### Summary of surface energy and work function in films that contain sulfur

This table covers 9 films that contain sulfur. Their surface energy and work function were calculated in GPAW at the PBEsol level.

```
crystal         crystal structure    film  surface energy (J/m²)  work function (eV)
Ru2SnSeS2(010)                 Pc  18.1 Å                   1.14                4.37
WSO(100)                     Cmmm  10.4 Å                   1.03                4.62
NbS2(001)                I4_1/amd   4.8 Å                   0.63                4.95
NiS(11-20)              NiAs type   6.8 Å                   0.51                4.99
V4GaS8(001)                 F-43m   9.5 Å                   0.47                5.16
PtReTe2S2(110)               Imm2   5.1 Å                   0.42                4.94
MgHgS2(110)                P4/mmm  10.7 Å                   0.33                4.91
NiS2(001)                    Pa-3  11.0 Å                   0.33                4.95
PbSnS2(110)                P4/mmm  14.6 Å                   0.27                3.68
```

In this set, the work function is largest for V4GaS8(001) (5.16 eV) and smallest for PbSnS2(110) (3.68 eV). Comparing work function with surface energy across the table reveals no clear pattern.